For 10 crystals that contain rubidium we list here the formation energy and band gap, which were obtained from calculations with PBE, carried out in SIESTA 5.4.2. The column of mean atomic masses is derived from the formulae and does not depend on the calculations.

| crystal | structure | formation energy (eV/atom) | mean atomic mass (u) | band gap (eV) |
|---|---|---|---|---|
| RbLaBi | I4/mmm | −0.585 | 144 | 0.000 |
| RbLiTa2O6 | R3m | −2.667 | 55 | 2.608 |
| Cs3Rb3Br2O2 | Fmmm | −1.493 | 85 | 0.258 |
| Rb2PtF6 | P-3m1 | −2.264 | 53 | 2.472 |
| RbOs2S6 | Fd-3m | −0.252 | 73 | 0.000 |
| RbAlF4 | P4/mbm | −3.595 | 31 | 6.956 |
| RbLiS | P6_3/mmc | −1.254 | 41 | 2.424 |
| Rb2HfCdSe4 | P-6m2 | −0.887 | 97 | 0.000 |
| RbYMn2O6 | P-6m2 | −1.999 | 38 | 0.000 |
| RbF | zinc blende | −2.759 | 52 | 4.653 |

Grouping the crystals shows a mean band gap of 4.694 eV for the 3 that contain fluorine, set against 0.756 eV for all the others. The band gap broadly moves against the formation energy, so that crystals whose formation energy is higher tend to have a band gap that is smaller. Compare RbLiS and RbYMn2O6. Although the formation energy of RbLiS is higher (−1.254 eV/atom against −1.999 eV/atom), its band gap (2.424 eV) is larger than the 0.000 eV of RbYMn2O6.